The table below lists the transverse speed of sound and shear modulus of 12 crystals of space group C2/m that contain palladium, all calculated with PET-OMat-S in UPET.

```
crystal     transverse speed of sound (km/s)  shear modulus (GPa)
Co3NiPd2O6                               3.1                   72
Ni5Pd2                                   2.7                   71
MnCoPd2                                  2.5                   59
NiPd                                     2.3                   57
Sr4MnPdO6                                3.1                   53
CuAgPd2                                  2.1                   46
Cu2Pd5                                   2.0                   45
AgHgPd2                                  1.6                   34
Li4NiPdAs4                               2.1                   21
HgPdPtTe3                                1.4                   18
Na4PdPtAs4                               1.6                   12
K4NiPdAs4                                1.7                   11
```

A mean transverse speed of sound of 1.8 km/s is found for the 3 entries that contain arsenic, while the remaining entries give 2.3 km/s. There is a general tendency for the shear modulus to be higher where the transverse speed of sound is higher. One deviation concerns Sr4MnPdO6 and MnCoPd2, where the transverse speed of sound is higher for Sr4MnPdO6 (3.1 km/s, compared with 2.5 km/s for MnCoPd2) but the shear modulus of Sr4MnPdO6 (53 GPa) is lower than that of MnCoPd2 (59 GPa). The tendency is also broken by K4NiPdAs4 and HgPdPtTe3, since K4NiPdAs4, despite its higher transverse speed of sound (1.7 km/s, compared with 1.4 km/s for HgPdPtTe3), has a shear modulus of 11 GPa, which is lower than the 18 GPa of HgPdPtTe3.